For 11 crystals that contain cobalt, we calculated the maximum atomic spin moment and formation energy using PBE+U as implemented in VASP 6.6.1, and the results are collected here.

| crystal | structure | max. spin moment of an atom (μB) | formation energy (eV/atom) |
|---|---|---|---|
| Li2Co3MoO8 | Cc | 1.0 | -1.74 |
| YCoGe2O7 | Cmme | 2.0 | -2.35 |
| Ca2CdCo3O6 | Fmmm | 2.6 | -1.76 |
| Sr4CoWO8 | Cmmm | 2.7 | -2.74 |
| K2VCoF8 | Cmme | 2.8 | -2.92 |
| Cs3Co2F7 | Fmmm | 2.8 | -2.67 |
| Cs3CoGe2O7 | C2/c | 3.0 | -1.98 |
| Rb2NaCoF6 | I4/mmm | 3.3 | -2.79 |
| Cr2CoTeO6 | Immm | 3.8 | -1.16 |
| Mn4FeCoO8 | F-43m | 4.2 | -1.83 |
| Ba3MnCoO6 | R-3c | 4.2 | -2.40 |

Here the maximum atomic spin moment and the formation energy appear largely unrelated. The formation energy is highest for Cr2CoTeO6 (-1.16 eV/atom) and lowest for K2VCoF8 (-2.92 eV/atom).